### Crystals of space group P-3m1: density of states near the Fermi level and density

Using LDA in SIESTA 5.4.2, I worked out the density of states near the Fermi level and density for 15 crystals of space group P-3m1, and these calculated values make up the table below. The mean atomic mass was not calculated but simply worked out from each formula.

| crystal | DOS within 0.2 eV of the Fermi level (states/eV per atom) | density (g/cm³) | mean atomic mass (u) |
|---|---|---|---|
| TiAl | 0.7 | 3.9 | 37 |
| Al3Ni2Rh | 0.5 | 6.9 | 50 |
| Ge2Sb2O5 | 0.1 | 6.2 | 52 |
| ZrCu2P2 | 0.1 | 6.3 | 56 |
| GaIn2P3 | 0.5 | 5.7 | 65 |
| Al2GaInSe6 | 0.4 | 5.1 | 71 |
| SiSn | 0.3 | 4.6 | 73 |
| Zn2Ga2Se5 | 0.2 | 6.4 | 74 |
| VSnSe4 | 0.5 | 6.1 | 81 |
| GaCuTeSe | 0.6 | 5.9 | 85 |
| In3Ni2 | 0.3 | 9.1 | 92 |
| TaSn2Se6 | 0.3 | 7.1 | 99 |
| In3Rh2 | 0.6 | 9.9 | 110 |
| Cd3Te2Se | 0.4 | 7.4 | 112 |
| IrRu | 0.9 | 18.0 | 147 |

Broadly speaking, the mean atomic mass and the density rise together, though there are some exceptions. SiSn goes against this. Its mean atomic mass is higher than that of Al3Ni2Rh (73 u against 50 u), yet its density is lower (4.6 g/cm³ against 6.9 g/cm³). Because density is the mean atomic mass divided by the volume per atom, the lower density of SiSn follows from its larger volume per atom (26.35 Å³, against 12.00 Å³ for Al3Ni2Rh), which outweighs its heavier atoms.